### Computed maximum atomic spin moment and maximum gap near the Fermi level of fluorine vacancies in crystals that contain fluorine

The table below lists maximum atomic spin moment and maximum gap near the Fermi level for 15 fluorine vacancies in crystals that contain fluorine. All values were calculated with r2SCAN in VASP.

```
crystal   crystal structure                                      defect  max. spin moment of an atom (μB)  max. gap near the Fermi level (eV)
AgAuF4               I4/mcm                 F vacancy, cell of 23 atoms                               0.5                                 0.7
HfSF2                P4/mmm                 F vacancy, cell of 31 atoms                               0.2                                 1.0
NaAuF4               I4/mcm                 F vacancy, cell of 23 atoms                               0.5                                 1.8
CuGeF6                  P-1   F vacancy (site 2 of 3), cell of 31 atoms                               0.7                                 1.8
InBF4                  Pnma   F vacancy (site 2 of 3), cell of 23 atoms                               0.2                                 2.0
Rb3KH2F2             I4/mmm                 F vacancy, cell of 31 atoms                               0.0                                 2.3
ZnF2                   Pbcn                 F vacancy, cell of 23 atoms                               0.2                                 2.7
LaOF                   R-3m                 F vacancy, cell of 23 atoms                               0.1                                 3.0
MgF2                 rutile                 F vacancy, cell of 23 atoms                               0.0                                 5.2
AlF3              ReO3 type                 F vacancy, cell of 31 atoms                               0.1                                 5.2
ScF3              ReO3 type                 F vacancy, cell of 31 atoms                               0.2                                 5.5
RbCaF3     cubic perovskite                 F vacancy, cell of 39 atoms                               0.0                                 5.5
KMgF3      cubic perovskite                 F vacancy, cell of 39 atoms                               0.0                                 5.6
NaMgF3                 Pnma   F vacancy (4-fold site), cell of 39 atoms                               0.0                                 5.7
SrCa2F6              I4/mmm  F vacancy (10-fold site), cell of 35 atoms                               0.0                                 5.8
```

- The maximum gap near the Fermi level of the F vacancy in SrCa2F6 is the largest in the set (5.8 eV). The maximum gap near the Fermi level of the F vacancy in AgAuF4 is the smallest (0.7 eV).
- The trend is negative. Crystals whose maximum gap near the Fermi level is larger usually show a smaller maximum atomic spin moment.
- The F vacancy in ScF3 and the F vacancy in Rb3KH2F2 go against this. The F vacancy in ScF3 has the larger maximum gap near the Fermi level (5.5 eV against 2.3 eV), yet its maximum atomic spin moment is larger: 0.2 μB against 0.0 μB.
- For crystals that contain magnesium (3 of them), the average maximum gap near the Fermi level is 5.5 eV. For the others it is 3.1 eV.